### Formation energy and minimum direct gap across crystals of space group P2

Below are 13 crystals of space group P2. For each, formation energy and minimum direct gap were computed with PBE in CP2K.

| crystal | formation energy (eV/atom) | minimum direct gap (eV) |
|---|---|---|
| HfSiGeSe6 | −0.34 | 0.57 |
| GeSn3O8 | −1.41 | 0.61 |
| SiGeSnS6 | −0.19 | 0.76 |
| TaAl2BiO8 | −2.21 | 0.97 |
| TiSn3O8 | −1.80 | 1.85 |
| ZrTi3O8 | −3.11 | 2.68 |
| HfTi2GeO8 | −2.76 | 2.78 |
| LiAlW2O8 | −2.41 | 3.14 |
| MgZnW2O8 | −2.23 | 3.15 |
| WSiGeO6 | −2.03 | 3.39 |
| LuTa2AlO8 | −3.07 | 3.83 |
| LuYTa2O8 | −3.30 | 4.41 |
| HfSi3O8 | −2.69 | 4.76 |

The formation energy ranges from −3.30 eV/atom for LuYTa2O8 to −0.19 eV/atom for SiGeSnS6. Sort the rows by formation energy, and the minimum direct gap mostly falls. Exceptions exist. Take WSiGeO6: its formation energy, −2.03 eV/atom, is higher than that of ZrTi3O8, −3.11 eV/atom. Yet its minimum direct gap, 3.39 eV, is larger than that of ZrTi3O8, 2.68 eV. The mean formation energy is −1.13 eV/atom for the 3 crystals that contain tin, and −2.42 eV/atom for the rest. The formation energy of TaAl2BiO8 is −2.21 eV/atom, that of MgZnW2O8 is −2.23 eV/atom, nearly the same. The minimum direct gap is 0.97 eV for TaAl2BiO8 but 3.15 eV for MgZnW2O8.